Density, lattice parameter a and shear modulus of crystals of space group R3m that contain arsenic

Calculations with PBE, carried out in GPAW, yielded the density, lattice parameter a and shear modulus of the 11 crystals of space group R3m that contain arsenic shown in the table.

| crystal | density (g/cm³) | a (Å) | shear modulus (GPa) |
|---|---|---|---|
| K4BeAsP | 1.9 | 5.6458 | 7.93 |
| K4ZnAsP | 2.2 | 5.7260 | 8.07 |
| LiGaAsI | 4.1 | 4.1479 | 15.94 |
| In2AsP | 5.0 | 4.2835 | 27.80 |
| Al2SbAs | 3.9 | 4.2280 | 33.20 |
| BeSnAs2 | 5.0 | 4.0052 | 38.12 |
| GaAlAs2 | 4.3 | 4.0685 | 39.75 |
| Al2AsP | 3.0 | 3.9750 | 43.11 |
| AlAsO3 | 4.3 | 5.3625 | 43.80 |
| Ga2AsP | 4.5 | 3.9978 | 44.20 |
| GaBSbAs | 5.5 | 3.8893 | 54.91 |

In most cases, the lattice parameter a is smaller where the shear modulus is higher. The tendency is not followed by AlAsO3 and LiGaAsI. Although the shear modulus of AlAsO3 is higher (43.80 GPa against 15.94 GPa), its lattice parameter a is larger than that of LiGaAsI (5.3625 Å against 4.1479 Å). AlAsO3 and Ga2AsP are nearly alike in shear modulus (43.80 GPa and 44.20 GPa) yet differ clearly in lattice parameter a (5.3625 Å and 3.9978 Å).